For 9 crystals that contain sulfur, minimum optical phonon frequency, bulk modulus and formation energy were calculated with PET-MAD-S 1.6 using UPET. The results are given below. The column for mean atomic mass is computed from the formula alone.

```json
[
  {"crystal": "Ge4TeSe2S5 (Cm)", "mean atomic mass (u)": 61, "min. optical phonon at Γ (cm⁻¹)": 67, "bulk modulus (GPa)": 51.62, "formation energy (eV/atom)": -0.1747},
  {"crystal": "GaCuS2 (P3m1)", "mean atomic mass (u)": 49, "min. optical phonon at Γ (cm⁻¹)": 67, "bulk modulus (GPa)": 75.30, "formation energy (eV/atom)": -0.6302},
  {"crystal": "Mg4CdS5 (R3m)", "mean atomic mass (u)": 37, "min. optical phonon at Γ (cm⁻¹)": 40, "bulk modulus (GPa)": 58.32, "formation energy (eV/atom)": -1.5055},
  {"crystal": "Cs2SiS4 (C2/m)", "mean atomic mass (u)": 60, "min. optical phonon at Γ (cm⁻¹)": 39, "bulk modulus (GPa)": 15.21, "formation energy (eV/atom)": -1.1965},
  {"crystal": "LuAgS2 (R-3m)", "mean atomic mass (u)": 87, "min. optical phonon at Γ (cm⁻¹)": 38, "bulk modulus (GPa)": 84.99, "formation energy (eV/atom)": -1.5413},
  {"crystal": "AlInHgTe2S2 (C2)", "mean atomic mass (u)": 95, "min. optical phonon at Γ (cm⁻¹)": 37, "bulk modulus (GPa)": 31.91, "formation energy (eV/atom)": -0.6276},
  {"crystal": "AlCd2AgS4 (Pmn2_1)", "mean atomic mass (u)": 61, "min. optical phonon at Γ (cm⁻¹)": 36, "bulk modulus (GPa)": 61.89, "formation energy (eV/atom)": -0.8895},
  {"crystal": "Cd2HgSeS2 (P3m1)", "mean atomic mass (u)": 95, "min. optical phonon at Γ (cm⁻¹)": 19, "bulk modulus (GPa)": 54.09, "formation energy (eV/atom)": -0.6026},
  {"crystal": "Hg2SeS (R-3m)", "mean atomic mass (u)": 128, "min. optical phonon at Γ (cm⁻¹)": -122, "bulk modulus (GPa)": 65.22, "formation energy (eV/atom)": -0.0914}
]
```

Minimum optical phonon frequency and mean atomic mass tend to move in opposite directions here. Crystals with a higher minimum optical phonon frequency mostly show a lower mean atomic mass. The tendency does not hold for Ge4TeSe2S5 compared with Mg4CdS5. With minimum optical phonon frequency values of 67 cm⁻¹ and 40 cm⁻¹, their mean atomic masses are 61 u and 37 u, so the mean atomic mass of Ge4TeSe2S5 is higher. The mean minimum optical phonon frequency is -22 cm⁻¹ among the 3 crystals that contain mercury and 48 cm⁻¹ among the rest.

In the phonon table, negative frequencies stand for imaginary ones. An imaginary frequency means that the structure is not stable in this form.